### Computed maximum atomic spin moment and density of states near the Fermi level of point defects in crystals that contain vanadium

Here we look at 12 point defects in crystals that contain vanadium. For each one the table gives maximum atomic spin moment and density of states near the Fermi level, calculated with PBEsol using GPAW.

```
crystal    crystal structure                                             defect  max. spin moment of an atom (μB)  DOS within 0.4 eV of the Fermi level (states/eV per atom)
V2CoNiSi2              P-4m2                       Co vacancy, cell of 23 atoms                               0.0                                                      0.856
VPd3                  I4/mmm                                              20% W                               0.6                                                      0.825
HfTiV2O8                Immm                                            12.5% N                               0.8                                                      0.251
VSi3C4                  P3m1                          P-doped, cell of 32 atoms                               0.8                                                      0.326
ZrVCoSi2               I-4m2                                             10% Ge                               0.9                                                      0.851
VO2                 P4_2/mnm                         Cl-doped, cell of 24 atoms                               1.2                                                      0.519
TiVTe4                     –                  Bi-doped, sheet, cell of 36 atoms                               1.3                                                      0.639
VGe3                   Pm-3n                                           4.17% Si                               1.4                                                      0.639
VClO                       –                                      25% Se, sheet                               1.7                                                      0.680
Hf2NbVO8                Cmm2  Nb-on-Hf antisite (site 1 of 2), cell of 24 atoms                               1.8                                                      0.348
ZrHfV4                 F-43m                         Mn-doped, cell of 24 atoms                               2.2                                                      1.663
VCr2O4                spinel                        O vacancy, cell of 27 atoms                               2.9                                                      0.569
```

The maximum atomic spin moment and the density of states near the Fermi level show no clear relation in this table. For the maximum atomic spin moment, a mean of 0.6 μB holds for the 3 crystals that contain silicon, and a mean of 1.5 μB for the others.